## Table of elastic constant C12, longitudinal speed of sound and Poisson's ratio for crystals that contain copper

For this table I ran SevenNet 0.13.0 with SevenNet-0 on 8 crystals that contain copper and took their elastic constant C12, longitudinal speed of sound and Poisson's ratio from the output.

```
crystal  structure  C12 (GPa)  longitudinal speed of sound (km/s)  Poisson's ratio
TiAl2Cu     P4/mmm         97                               6.126            0.353
Mn2CuO3     I4/mmm        116                               5.674            0.391
NiCuRh        I4mm        125                               5.585            0.360
Co5Cu        P-6m2        194                               5.478            0.385
Al5CuAg      P-6m2         70                               5.058            0.389
Co2CuAg        R3m        146                               4.229            0.369
Cu5Pt3       P-6m2        180                               3.909            0.420
InCu4Au      F-43m        110                               3.740            0.412
```

I see a general trend: a higher Poisson's ratio usually comes with a lower longitudinal speed of sound. Mn2CuO3 and Co2CuAg don't fit the trend. Although Mn2CuO3 has the higher Poisson's ratio (0.391 versus 0.369), its longitudinal speed of sound is higher: 5.674 km/s against 4.229 km/s. The spread in longitudinal speed of sound is set by TiAl2Cu, at 6.126 km/s, and InCu4Au, at 3.740 km/s.